Crystals of the Cu3Au type: density and lattice parameter a

The density and lattice parameter a in this table were calculated for 9 crystals of the Cu3Au type with PET-OMat-S. The calculations were run in UPET. The mean atomic mass follows from the formula, so it is not a calculated result.

```
crystal  mean atomic mass (u)  density (g/cm³)  a (Å)
PtIr3                     193             21.7  3.894
Ta3Sn                     165             14.5  4.228
CaHg3                     160             10.2  4.714
TiIr3                     156             17.8  3.875
Hf3Cu                     150             12.7  4.274
La3Ga                     122              6.7  4.940
Ag3Ge                      99              9.2  4.155
MgIn3                      92              6.1  4.659
Mg3Mn                      32              2.7  4.291
```

Crystals with a higher density mostly have a smaller lattice parameter a. Not every pair follows the pattern. For CaHg3 and Mg3Mn, the densities are 10.2 g/cm³ and 2.7 g/cm³, so CaHg3 has the higher density, yet the lattice parameters a are 4.714 Å and 4.291 Å, and the lattice parameter a of CaHg3 is the larger one.

Likewise, Hf3Cu has a higher density than Ag3Ge (12.7 g/cm³ and 9.2 g/cm³), and yet the lattice parameter a of Hf3Cu, 4.274 Å, is larger than that of Ag3Ge, 4.155 Å. At 4.940 Å, the lattice parameter a of La3Ga is the largest listed here. The smallest value, 3.875 Å, is that of TiIr3.